The table lists the density and mean nearest-neighbour distance of 14 crystals that contain zirconium, calculated with PBEsol in the unnamed code. The mean atomic mass requires no calculation, since it is fixed by the chemical formula.

```
crystal,structure,mean atomic mass (u),density (g/cm³),mean nearest-neighbour distance (Å)
Zr3Si3P8,P-6,43.27,3.841,2.357
ZrTiSi2,P2_1/m,48.82,5.074,2.529
ZrNbGe2O6,Pmm2,42.54,5.258,1.987
Ca3ZrOsO7,I4mm,42.81,5.448,2.089
ZrTi3N4,Pmmm,36.36,6.043,2.115
BaZrO3,P6_3/mmc,55.31,6.051,2.220
BaSr3Zr2Sn2O12,I4mm,50.60,6.051,2.204
ZrHfSe4,I-4m2,97.60,6.414,2.632
ZrTiNbN3,I4mm,45.67,7.146,2.131
Zr3Sn,Pm-3n,98.10,7.552,2.866
ZrHfTiN3,C2/m,59.93,9.135,2.180
Zr3Ag3Au2,Pmm2,123.90,11.142,2.876
ZrTa,P-3m1,136.09,11.380,2.946
Zr3TiRe8,P3m1,150.93,14.926,2.717
```

The mean nearest-neighbour distance of ZrTa, 2.946 Å, is the largest mean nearest-neighbour distance in the set. At the other end lies ZrNbGe2O6, with 1.987 Å. A larger mean nearest-neighbour distance generally goes with a higher mean atomic mass in this set. Zr3Si3P8 and ZrHfTiN3 depart from this tendency. Zr3Si3P8 has the larger mean nearest-neighbour distance (2.357 Å against 2.180 Å), yet its mean atomic mass (43.27 u) is lower than that of ZrHfTiN3 (59.93 u).